**Minimum optical phonon frequency, transverse speed of sound, estimated Vickers hardness and elastic constant C44 of crystals of space group R3m**

For 11 crystals of space group R3m, the minimum optical phonon frequency, transverse speed of sound, estimated Vickers hardness and elastic constant C44 were computed at the PET-OMAD-S level with UPET 0.3.1. The table gives the results.

```
crystal       min. optical phonon at Γ (cm⁻¹)  transverse speed of sound (km/s)  estimated Vickers hardness (GPa)  C44 (GPa)
Ga2PN                                      95                               3.4                              8.47      53.11
AlBAs2                                     82                               3.4                              7.47      45.23
AlGa3InN5                                  69                               3.9                             13.11      72.44
Ga3In2N5                                   58                               3.3                             10.75      58.27
Al4InP5                                    48                               3.6                              5.86      33.62
Al8AsP7                                    44                               4.1                              6.36      37.20
Ga4SbAs2P                                  42                               2.6                              5.32      31.51
Al2In2SbAs3                                36                               2.4                              4.20      24.08
Ga8SbP5N2                                  30                               2.8                              5.58      34.58
Al2In3Sb3As2                               28                               2.1                              3.50      21.11
In4BSb4As                                  25                               1.9                              3.14      19.46
```

As the estimated Vickers hardness grows, the elastic constant C44 tends to grow with it, though not in every case. Al4InP5 and Ga8SbP5N2 go against this tendency. Al4InP5 has the higher estimated Vickers hardness (5.86 GPa against 5.58 GPa), yet its elastic constant C44, 33.62 GPa, is lower than that of Ga8SbP5N2, 34.58 GPa. The mean elastic constant C44 is 54.60 GPa for the 4 crystals that contain nitrogen and 30.32 GPa for the remaining ones. The elastic constant C44 spans from 19.46 GPa for In4BSb4As to 72.44 GPa for AlGa3InN5.